Crystals that contain beryllium: density, band gap and maximum zone-centre phonon frequency without LO shift

The table below gives the density, band gap and maximum zone-centre phonon frequency without LO shift of 12 crystals that contain beryllium, calculated with PBE in the unnamed code.

| crystal | structure | density (g/cm³) | band gap (eV) | max. phonon at Γ, no LO shift (cm⁻¹) |
|---|---|---|---|---|
| BePbS2 | I4/mcm | 5.94 | 0.000 | 472 |
| HfBeSi | P6_3/mmc | 8.43 | 0.000 | 675 |
| La2BeSb2Te | P-6m2 | 4.66 | 0.643 | 727 |
| MgBe3O4 | I-42m | 2.94 | 5.697 | 784 |
| BeGa2O4 | P2_1/m | 4.33 | 2.625 | 815 |
| Be3CuO4 | Amm2 | 3.79 | 0.000 | 828 |
| Be12Pt | I4/mmm | 4.59 | 0.000 | 841 |
| BaBe3O4 | P-62c | 4.31 | 4.345 | 925 |
| CaBe3O4 | Amm2 | 2.78 | 3.792 | 979 |
| MgBe3O4 | P3m1 | 2.89 | 4.685 | 995 |
| BeSO4 | F-43m | 1.92 | 6.093 | 1157 |
| NaBe2BO3F2 | R32 | 2.27 | 5.599 | 1291 |

The density and the maximum zone-centre phonon frequency without LO shift broadly move in opposite directions: entries whose density is higher mostly have a maximum zone-centre phonon frequency without LO shift that is lower. Be12Pt and MgBe3O4 (I-42m) illustrate an exception: the density of Be12Pt (4.59 g/cm³) is higher than that of MgBe3O4 (I-42m) (2.94 g/cm³), but the maximum zone-centre phonon frequency without LO shift of Be12Pt (841 cm⁻¹) is higher than that of MgBe3O4 (I-42m) (784 cm⁻¹). In terms of maximum zone-centre phonon frequency without LO shift, NaBe2BO3F2 (1291 cm⁻¹) and BePbS2 (472 cm⁻¹) mark the two ends of the range.